The table lists 11 crystals that contain germanium with their volume per atom and density. All values were calculated with PBE in VASP.

```
crystal            volume per atom (Å³)  density (g/cm³)
GeSbTe3 (P-6m2)                   38.59              5.0
RbGeBi (P6_3/mmc)                 32.13              6.3
Ge2Sb2Se (C2/m)                   30.83              5.0
RbGe2Sb3 (P6/mmm)                 30.71              5.4
Ge3SbSe (P4/mmm)                  26.90              5.2
MgGe2 (P4/mmm)                    21.68              4.3
Zr4HfGe3 (P6_322)                 19.85              8.0
ZnGe2N2 (P6mm)                    16.52              4.8
Li3Ge4N (I4/mmm)                  16.18              4.2
Fe3CoGe4 (R3)                     12.62              8.5
Ga2GeO5 (Cmcm)                    11.18              5.4
```

In this table, the volume per atom and the density show no clear relation. The density of a crystal follows from two numbers. One is the mean atomic mass in u. The other is the volume per atom in Å³. Their ratio, times 1.6605, is the density in g/cm³.